## Computed values of density, band gap and lattice parameter b for crystals of space group Pm that contain nitrogen

Below are 10 crystals of space group Pm that contain nitrogen with their density, band gap and lattice parameter b. All values are calculated, with PBEsol in SIESTA.

| crystal | density (g/cm³) | band gap (eV) | b (Å) |
|---|---|---|---|
| Hf3Nb2Mo3N8 | 10.8 | 0.0 | 2.9473 |
| AlGa3As3N | 5.0 | 0.0 | 3.8318 |
| ScAl3N4 | 3.3 | 3.6 | 3.2119 |
| AlGaAsN | 4.6 | 0.0 | 3.5400 |
| GaInAsN | 5.9 | 0.0 | 3.7343 |
| Ta4NbWCN5 | 13.3 | 0.0 | 2.8874 |
| Ge5SnN8 | 5.4 | 1.3 | 3.1520 |
| NbWCN | 11.0 | 0.0 | 3.0157 |
| Ta4W2CN5 | 14.6 | 0.0 | 2.8745 |
| Ga2In6As7N | 5.6 | 0.0 | 4.1423 |

As a rule, the lattice parameter b falls as the density rises in this table, though not in every case. I note Ga2In6As7N and ScAl3N4 as one departure from the rule. The density of Ga2In6As7N (5.6 g/cm³) is higher than that of ScAl3N4 (3.3 g/cm³), and still its lattice parameter b, 4.1423 Å, is larger than 3.2119 Å. A mean density of 13.0 g/cm³ is found for the 3 crystals that contain carbon, against 5.8 g/cm³ for the remaining ones. In this table the highest density belongs to Ta4W2CN5, with 14.6 g/cm³, and the lowest density to ScAl3N4, with 3.3 g/cm³.